Consider the following 7 crystals of space group C2/m. Their minimum direct gap and volume per atom were calculated using VASP at the BEEF-vdW level, and the results are given in the table. The mean atomic mass is simply worked out from the formula, and so stands apart from the calculated values.

```
crystal,minimum direct gap (eV),volume per atom (Å³),mean atomic mass (u)
Sr2Sb2S3O2,1.30,22.8,60.77
TiO2,2.88,12.3,26.62
Y2Si2O7,5.03,13.4,31.45
Sc2Ge2O7,4.32,13.0,31.56
Y2Si2Se7,1.00,29.1,71.53
Mg2ZnC3N6,3.21,11.2,19.51
Y2Si2S7,1.98,24.8,41.67
```

Crystals with a higher mean atomic mass tend, on the whole, to have a larger volume per atom as well. Compare Sr2Sb2S3O2 with Y2Si2S7. The mean atomic mass of Sr2Sb2S3O2 is higher (60.77 u against 41.67 u), while its volume per atom is smaller (22.8 Å³ against 24.8 Å³).